The table below lists the volume per atom, effective hole mass, effective electron mass and band gap of 15 crystals of space group P2_1/m, calculated with r2SCAN in the unnamed code.

| crystal | volume per atom (Å³) | hole mass (mₑ) | electron mass (mₑ) | band gap (eV) |
|---|---|---|---|---|
| Sr2ZnBiP | 31.12 | 0.1 | 0.527 | 0.629 |
| SrAgBiSe3 | 27.57 | 1.2 | 0.280 | 1.158 |
| In3BiS6 | 24.06 | 3.4 | 0.487 | 1.988 |
| Al2AsP | 22.46 | 0.2 | 0.217 | 0.617 |
| LiSbS2 | 21.98 | 0.1 | 0.423 | 0.491 |
| Ga2AsP | 21.70 | 0.2 | 0.214 | 0.691 |
| SiGe | 21.36 | 0.2 | 0.263 | 0.706 |
| MgSnO2 | 16.10 | 1.3 | 0.631 | 2.174 |
| GeSO3 | 15.93 | 1.5 | 0.888 | 3.809 |
| La2Si2O7 | 14.81 | 1.9 | 0.889 | 5.482 |
| SiSn2N4 | 14.40 | 1.7 | 0.229 | 1.532 |
| MgGeO2 | 13.56 | 1.1 | 0.823 | 2.800 |
| YGa2N3 | 13.00 | 0.8 | 0.259 | 1.562 |
| BeAlGaO4 | 10.75 | 2.6 | 0.426 | 4.243 |
| BeAl2O4 | 10.29 | 2.3 | 0.446 | 5.193 |

A mean effective hole mass of 0.2 mₑ holds for the 3 crystals that contain phosphorus, against 1.5 mₑ for all others. There is a tendency for the effective hole mass to be larger where the band gap is larger. This does not hold for MgGeO2 and SiSn2N4. The band gap of MgGeO2 is larger (2.800 eV against 1.532 eV), while its effective hole mass is smaller (1.1 mₑ against 1.7 mₑ). In the data for GeSO3 and In3BiS6, too, the tendency does not hold. The band gap is larger for GeSO3 (3.809 eV) than for In3BiS6 (1.988 eV), yet the effective hole mass of GeSO3 is smaller, with 1.5 mₑ against 3.4 mₑ.